# Mean nearest-neighbour distance and Young's modulus of crystals of space group P-43m

The values in the following table are mean nearest-neighbour distance and Young's modulus for 12 crystals of space group P-43m, all computed with PET-MAD-S 1.6 in UPET.

| crystal | mean nearest-neighbour distance (Å) | Young's modulus (GPa) |
|---|---|---|
| Y4P2Se3 | 2.747 | 17 |
| Mg4CuAu3Sn4 | 2.715 | 90 |
| ZrPtGe | 2.701 | 81 |
| In4Sb3P | 2.691 | 56 |
| AlIn3As4 | 2.538 | 73 |
| Zn4TeSe3 | 2.489 | 72 |
| InB3Sb4 | 2.395 | 113 |
| InB3As4 | 2.204 | 161 |
| InB3P4 | 2.103 | 192 |
| Mg3ZnO4 | 1.971 | 129 |
| B4P3N | 1.797 | 401 |
| InB3N4 | 1.710 | 342 |

Crystals with a higher Young's modulus tend to have a smaller mean nearest-neighbour distance, though not in every case. Mg4CuAu3Sn4 and Zn4TeSe3 go against this tendency. Mg4CuAu3Sn4 has the higher Young's modulus (90 GPa against 72 GPa), yet its mean nearest-neighbour distance is larger (2.715 Å against 2.489 Å).